Calculated values of band gap and effective electron mass are reported here for 9 crystals of space group P6_3/mmc. They were obtained with VASP at the r2SCAN level. Prior to these calculations, the geometries were optimised with PBEsol.

```
crystal,band gap (eV),electron mass (mₑ)
LiNbO2,1.82,1.583
LiO,2.85,0.930
NaO,2.43,0.756
Cs3CuO,1.80,0.558
NaNbSe2,0.71,0.539
AlAgO2,1.99,0.524
GaAgO2,1.13,0.350
Zn2Al2O5,2.67,0.330
GaInO3,2.17,0.220
```

LiNbO2 shows the largest effective electron mass of all entries, 1.583 mₑ. At the other end of the range lies GaInO3, with 0.220 mₑ. The data do not reveal any clear connection between the band gap and the effective electron mass.